What you see in the table are the maximum atomic spin moments of 7 crystals that contain vanadium, calculated with BLYP using Quantum ESPRESSO. These calculations use structures that were relaxed with a different method, PBEsol. The mean atomic mass is not a calculated result. It follows directly from the formula.

```json
[
  {"crystal": "VO2", "structure": "rutile", "mean atomic mass (u)": 27.6, "max. spin moment of an atom (μB)": 0.82},
  {"crystal": "Nb3VO8", "structure": "C222", "mean atomic mass (u)": 38.1, "max. spin moment of an atom (μB)": 0.73},
  {"crystal": "Nb2VMoO8", "structure": "Pm", "mean atomic mass (u)": 38.4, "max. spin moment of an atom (μB)": 1.13},
  {"crystal": "Nb2VN3", "structure": "I4/mmm", "mean atomic mass (u)": 46.5, "max. spin moment of an atom (μB)": 0.75},
  {"crystal": "NbVSe2O2", "structure": "Cmmm", "mean atomic mass (u)": 55.6, "max. spin moment of an atom (μB)": 1.05},
  {"crystal": "TaVSe2O2", "structure": "Cmmm", "mean atomic mass (u)": 70.3, "max. spin moment of an atom (μB)": 1.19},
  {"crystal": "Cs2HfVBr6", "structure": "P-3m1", "mean atomic mass (u)": 97.5, "max. spin moment of an atom (μB)": 1.64}
]
```

Of all the crystals here, Cs2HfVBr6 has the largest maximum atomic spin moment, at 1.64 μB, and Nb3VO8 has the smallest, at 0.73 μB. In general, a larger maximum atomic spin moment comes with a higher mean atomic mass in this table, with some exceptions. VO2 and Nb3VO8 go against the trend. VO2 has the larger maximum atomic spin moment of the two (0.82 μB versus 0.73 μB), but its mean atomic mass of 27.6 u is lower than the 38.1 u we get for Nb3VO8. A quick split helps here: the 4 crystals that contain niobium come to 0.92 μB in mean maximum atomic spin moment, the others to 1.22 μB.